### Table of band gaps for crystals of space group P-3m1

Below are the band gaps of 12 crystals of space group P-3m1. The calculations used G0W0@PBEsol as implemented in VASP. The geometries used here come from earlier relaxations with PBEsol. The column for mean atomic mass comes from the formula, not from the calculations.

```
crystal    band gap (eV)  mean atomic mass (u)
ScAlN2             1.353                  25.0
YScAl2O6           5.835                  28.4
ScInCu2O4          1.839                  43.9
Mg3As2             1.274                  44.6
Cs2LiGaF6         10.212                  45.6
BaMg2P2            1.840                  49.6
ScIn2N3            1.896                  52.8
LaYO3              5.459                  55.2
K2BaS2             4.232                  55.9
Hf2SnO6            3.904                  63.5
BaMg2As2           1.653                  67.2
BaMg2Sb2           1.407                  85.9
```

The band gap ranges from 1.274 eV for Mg3As2 to 10.212 eV for Cs2LiGaF6. In this table the mean atomic mass and the band gap show no clear relation.